Using UPET 0.3.1 with PET-MAD-S 1.6, we calculated the transverse speed of sound and mean nearest-neighbour distance of 9 crystals of space group Amm2. The results are tabulated here. As with any such calculation, the results leave open whether all of these crystals can be made. Several exist only on paper.

| crystal | transverse speed of sound (km/s) | mean nearest-neighbour distance (Å) |
|---|---|---|
| WMoSO3 | 3.4 | 2.04 |
| Si22SnC | 4.7 | 2.26 |
| Zn4TeS3 | 2.6 | 2.38 |
| Ti3VSi8 | 4.9 | 2.46 |
| Ge7Pb | 2.2 | 2.51 |
| K5PS4Cl2 | 1.8 | 2.66 |
| PtWMo2 | 2.4 | 2.70 |
| In3Ag7Au2 | 1.3 | 2.90 |
| In2Ag7Au2Sn | 1.2 | 2.91 |

A higher transverse speed of sound mostly goes with a smaller mean nearest-neighbour distance, though not in every case. This does not hold for Ti3VSi8 and WMoSO3: Ti3VSi8 has the higher transverse speed of sound (4.9 km/s against 3.4 km/s), but its mean nearest-neighbour distance is larger (2.46 Å against 2.04 Å).